Calculations with PBEsol in VASP 6.6.1 yielded the effective electron mass, band gap and effective hole mass of 8 crystals of space group I-4, which are listed below. All structures used here were relaxed beforehand with PBE. The mean atomic mass listed in the table follows from the composition and requires no calculation.

```
crystal     electron mass (mₑ)  band gap (eV)  mean atomic mass (u)  hole mass (mₑ)
ZrHfSiGeO8                 1.5            4.0                  41.5           1.481
SrCaMo2O8                  2.5            3.5                  37.3           2.381
VBi2AsO8                   2.3            2.4                  56.0           1.190
Mg2SiSnN4                  0.2            2.0                  31.4           1.070
Hf2VAlO8                   2.8            1.7                  46.9           2.813
Li2CdSiTe4                 0.6            1.6                  83.1           0.418
Li2ZnSnSe4                 0.2            1.4                  64.2           0.411
InCuGeS4                   0.2            1.1                  54.2           0.479
```

Crystals with a larger effective hole mass tend to have a larger effective electron mass as well. One departure from the trend involves Mg2SiSnN4 and Li2CdSiTe4: Mg2SiSnN4 has the larger effective hole mass of the two (1.070 mₑ versus 0.418 mₑ) but the smaller effective electron mass (0.2 mₑ versus 0.6 mₑ). For the 4 crystals that contain oxygen, the mean effective electron mass amounts to 2.3 mₑ. The remaining crystals average 0.3 mₑ.